The values of band gap and effective hole mass shown here for 9 crystals that contain germanium were obtained from calculations with mBJ, run in VASP. Structural relaxation was carried out in advance with PBEsol, and the values were calculated for those structures. The mean atomic mass depends only on the formula of a crystal and is therefore not part of the calculated results. Not every crystal in this set has necessarily been made, and some exist only on paper. Calculations of this kind cannot settle whether they can be.

```
crystal       structure  mean atomic mass (u)  band gap (eV)  hole mass (mₑ)
Ge6Te2Se3S           Pm                  80.0          0.424           0.059
Si5Ge6Sn             Cm                  57.9          0.875           0.182
MgAg2GeS4          Ama2                  55.1          1.624           0.643
ZnBeGe2As2P2         C2                  53.9          1.354           0.255
MgGeSeS             R3m                  52.0          1.333           0.735
Mg8GeSn3          Pm-3m                  51.9          0.318           0.194
HfGe3O8            C2/m                  43.7          3.810           1.775
ZrHfSiGeO8        I-4m2                  41.5          5.974           3.247
TiGe2SnO6        P4/mmm                  40.8          2.545           1.473
```

There is a general tendency for a larger effective hole mass to go with a larger band gap. The tendency does not hold for MgGeSeS and MgAg2GeS4. Although the effective hole mass of MgGeSeS is larger (0.735 mₑ compared with 0.643 mₑ), its band gap of 1.333 eV is smaller than the 1.624 eV of MgAg2GeS4. Of all the entries, ZrHfSiGeO8 reaches the largest band gap and Mg8GeSn3 the smallest, with 5.974 eV and 0.318 eV respectively.